**Overview of ionisation energy, electron affinity and minimum direct gap in films with (001) faces**

For 7 films with (001) faces, the table gives the ionisation energy, electron affinity and minimum direct gap calculated with r2SCAN in VASP.

```
crystal       crystal structure    film  ionisation energy (eV)  electron affinity (eV)  minimum direct gap (eV)
NaMgF3(001)                Pnma   5.4 Å                     8.2                     1.6                      6.5
Li2TiF6(001)           P4_2/mnm  13.6 Å                     8.8                     3.7                      5.2
ThGeO4(001)              I4_1/a   8.6 Å                     7.0                     2.6                      4.5
SiO2(001)              P4_12_12   8.9 Å                     8.3                     4.0                      4.4
LiH(001)              rock salt  22.1 Å                     4.3                     1.4                      3.3
YbS(001)              rock salt   8.5 Å                     5.0                     2.3                      2.7
GeO2(001)              P4_12_12  18.0 Å                     8.3                     5.6                      2.7
```

Ionisation energy ranges from 4.3 eV for LiH(001) to 8.8 eV for Li2TiF6(001). Where the ionisation energy is higher, the electron affinity tends to be larger too. Compared with GeO2(001), Li2TiF6(001) has the higher ionisation energy (8.8 eV against 8.3 eV), yet its electron affinity, at 3.7 eV against 5.6 eV, is smaller. A similar ionisation energy does not imply a similar electron affinity: NaMgF3(001) and GeO2(001) have 8.2 eV and 8.3 eV, but 1.6 eV and 5.6 eV.